On the density and maximum zone-centre phonon frequency without LO shift of crystals of four elements

The following table gathers calculated density and maximum zone-centre phonon frequency without LO shift for 10 crystals of four elements. The calculations were performed in SevenNet 0.13.0 at the SevenNet-0 level.

```json
[
  {"crystal": "La2FeMoPb2", "structure": "P-4m2", "density (g/cm³)": 9.06, "max. phonon at Γ, no LO shift (cm⁻¹)": 147.8},
  {"crystal": "MnZnNiRh", "structure": "Pmmm", "density (g/cm³)": 8.87, "max. phonon at Γ, no LO shift (cm⁻¹)": 243.9},
  {"crystal": "ZnBeHg2Te4", "structure": "Pmm2", "density (g/cm³)": 6.62, "max. phonon at Γ, no LO shift (cm⁻¹)": 407.4},
  {"crystal": "GaTlTeS", "structure": "Fmmm", "density (g/cm³)": 6.37, "max. phonon at Γ, no LO shift (cm⁻¹)": 269.4},
  {"crystal": "GaIn4Bi3As2", "structure": "I-4m2", "density (g/cm³)": 6.36, "max. phonon at Γ, no LO shift (cm⁻¹)": 205.3},
  {"crystal": "NbInSn2O6", "structure": "P4/mmm", "density (g/cm³)": 6.30, "max. phonon at Γ, no LO shift (cm⁻¹)": 710.1},
  {"crystal": "Cu4SiSnO8", "structure": "C2/m", "density (g/cm³)": 5.76, "max. phonon at Γ, no LO shift (cm⁻¹)": 587.6},
  {"crystal": "Ti4Fe2CN", "structure": "P-3m1", "density (g/cm³)": 5.68, "max. phonon at Γ, no LO shift (cm⁻¹)": 545.5},
  {"crystal": "Ti2NiSe2S2", "structure": "C2/m", "density (g/cm³)": 5.20, "max. phonon at Γ, no LO shift (cm⁻¹)": 321.9},
  {"crystal": "BaSr3HF7", "structure": "Amm2", "density (g/cm³)": 4.18, "max. phonon at Γ, no LO shift (cm⁻¹)": 817.0}
]
```

No crystal in the table exceeds BaSr3HF7 in maximum zone-centre phonon frequency without LO shift (817.0 cm⁻¹), and none falls below La2FeMoPb2 (147.8 cm⁻¹). On the whole, crystals with a higher maximum zone-centre phonon frequency without LO shift have a lower density, though the tendency is not without exceptions. Compare NbInSn2O6 with Ti2NiSe2S2: the maximum zone-centre phonon frequency without LO shift is higher for NbInSn2O6 (710.1 cm⁻¹, against 321.9 cm⁻¹), whereas the density is higher (6.30 g/cm³, against 5.20 g/cm³).